Density of states near the Fermi level and Grüneisen parameter of crystals of space group Immm

This table collects calculated density of states near the Fermi level and Grüneisen parameter for 15 crystals of space group Immm, obtained with PBEsol in VASP 6.6.1.

<table>
<tr><th>crystal</th><th>DOS within 0.2 eV of the Fermi level (states/eV per atom)</th><th>Grüneisen parameter at 300 K</th></tr>
<tr><td>NbPd2</td><td>0.6</td><td>2.199</td></tr>
<tr><td>TaPd2</td><td>0.6</td><td>2.252</td></tr>
<tr><td>NiCu2</td><td>0.6</td><td>1.951</td></tr>
<tr><td>Pt2W</td><td>0.5</td><td>2.439</td></tr>
<tr><td>FeW2B2</td><td>0.5</td><td>1.817</td></tr>
<tr><td>CoW2B2</td><td>0.5</td><td>1.774</td></tr>
<tr><td>Ca2AgPd2</td><td>0.3</td><td>1.459</td></tr>
<tr><td>TiNb2C3</td><td>0.3</td><td>1.745</td></tr>
<tr><td>TiTa2C3</td><td>0.3</td><td>1.770</td></tr>
<tr><td>Ca3Al2Si2</td><td>0.3</td><td>1.196</td></tr>
<tr><td>ZrTi2C3</td><td>0.2</td><td>1.605</td></tr>
<tr><td>Hf2TiC3</td><td>0.1</td><td>1.617</td></tr>
<tr><td>ZrHf2C3</td><td>0.1</td><td>1.569</td></tr>
<tr><td>Ba2CuO3</td><td>0.1</td><td>1.926</td></tr>
<tr><td>Sr2CuO3</td><td>0.1</td><td>1.530</td></tr>
</table>

Among these crystals, the Grüneisen parameter is largest for Pt2W (2.439) and smallest for Ca3Al2Si2 (1.196). Crystals with a higher density of states near the Fermi level tend to have a larger Grüneisen parameter. Ca2AgPd2 has a higher density of states near the Fermi level than Ba2CuO3, 0.3 states/eV per atom against 0.1 states/eV per atom. Its Grüneisen parameter is nevertheless smaller, 1.459 against 1.926.